**Table of maximum atomic spin moment and gap between filled and empty levels for point defects in crystals that contain niobium**

The table below lists the maximum atomic spin moment and gap between filled and empty levels of 11 point defects in crystals that contain niobium, all calculated with HSE06 in VASP. The structures were not relaxed with the same method. That step had been done with r2SCAN beforehand.

```
crystal      crystal structure                                      defect  max. spin moment of an atom (μB)  gap between filled and empty levels (eV)
HfNb3O6                    R-3                  Ta-doped, cell of 40 atoms                               0.1                                     0.491
Ba2LaNbO6                 C2/m                                    16.7% Sn                               0.2                                     0.154
LaNbO4                    C2/c                  Ca-doped, cell of 24 atoms                               0.2                                     0.189
LiNbO3                     R3c                                    7.14% Te                               0.3                                     1.006
Ca2NbBiO6                 Amm2                  La-doped, cell of 40 atoms                               0.3                                     1.667
Ba3MgTaNbO9               P3m1  Ba vacancy (site 1 of 3), cell of 29 atoms                               0.5                                     0.000
NbAlO4                    Pbcn                   N-doped, cell of 48 atoms                               0.6                                     2.662
TaNbO5                  P2_1/m                                       10% N                               0.6                                     0.456
NbAsO5                  P4/nmm                  Mo-doped, cell of 28 atoms                               0.6                                     0.636
Nb2Cu3O8                   P-1                   N-doped, cell of 26 atoms                               0.7                                     1.544
Nb2FePtSn2               I-42d                Nb vacancy, cell of 23 atoms                               2.6                                     0.000
```

In this table the maximum atomic spin moment and the gap between filled and empty levels show no clear relation to each other. Of the crystals in the table, the Nb vacancy in Nb2FePtSn2 has the largest maximum atomic spin moment (2.6 μB) and Ta-doped HfNb3O6 the smallest maximum atomic spin moment (0.1 μB).